For 18 films with (110) faces, the ionisation energy, electron affinity and band gap were computed with HSE06@PBE using GPAW, and the results are given in the table. Before these calculations, all structures had been relaxed using PBE.

| crystal | crystal structure | film | ionisation energy (eV) | electron affinity (eV) | band gap (eV) |
|---|---|---|---|---|---|
| Na2BrF(110) | P4/mmm | 8.4 Å | 7.89 | 1.84 | 6.0 |
| CaHF(110) | half-Heusler | 11.6 Å | 5.71 | 0.78 | 4.9 |
| Ta2O5(110) | Cmmm | 3.7 Å | 8.02 | 3.34 | 4.7 |
| LiI(110) | rock salt | 10.6 Å | 6.42 | 1.94 | 4.5 |
| LiAgF2(110) | I-42d | 5.5 Å | 7.66 | 3.65 | 4.0 |
| SiS2(110) | I-42d | 12.0 Å | 7.53 | 3.95 | 3.6 |
| Na2HgO2(110) | I4/mmm | 7.4 Å | 6.15 | 2.74 | 3.4 |
| GeO2(110) | rutile | 15.9 Å | 9.19 | 6.33 | 2.9 |
| BaO(110) | rock salt | 11.9 Å | 3.83 | 0.99 | 2.8 |
| MgHfN2(110) | I-42d | 8.6 Å | 4.71 | 2.34 | 2.4 |
| GaInN2(110) | I-42d | 3.4 Å | 6.35 | 4.00 | 2.3 |
| CdSe(110) | zinc blende | 6.6 Å | 6.23 | 4.03 | 2.2 |
| AgInTe2(110) | I-42d | 9.3 Å | 5.66 | 4.02 | 1.6 |
| InP(110) | – | 13 Å, P at the surface | 5.57 | 3.99 | 1.6 |
| Si(110) | diamond | 15.5 Å, H-capped | 5.00 | 3.48 | 1.5 |
| BP(110) | zinc blende | 16.1 Å | 5.92 | 4.72 | 1.2 |
| RbAu(110) | CsCl type | 11.9 Å | 3.75 | 2.56 | 1.2 |
| InSb(110) | – | 12 Å, Sb at the surface | 4.80 | 3.90 | 0.9 |

Across the table, the band gap is usually larger where the ionisation energy is higher. Against this tendency, the band gap of BP(110) is smaller than that of BaO(110), 1.2 eV as opposed to 2.8 eV, even though BP(110) has the higher ionisation energy of the two (5.92 eV as opposed to 3.83 eV). Averaged over the 3 crystals that contain fluorine, the band gap is 5.0 eV. The remaining crystals give a mean of 2.5 eV. Among these crystals, Na2BrF(110) shows the largest band gap (6.0 eV), while InSb(110) shows the smallest (0.9 eV). Although the ionisation energy of LiI(110) (6.42 eV) is close to that of GaInN2(110) (6.35 eV), the two crystals differ markedly in band gap, with 4.5 eV and 2.3 eV.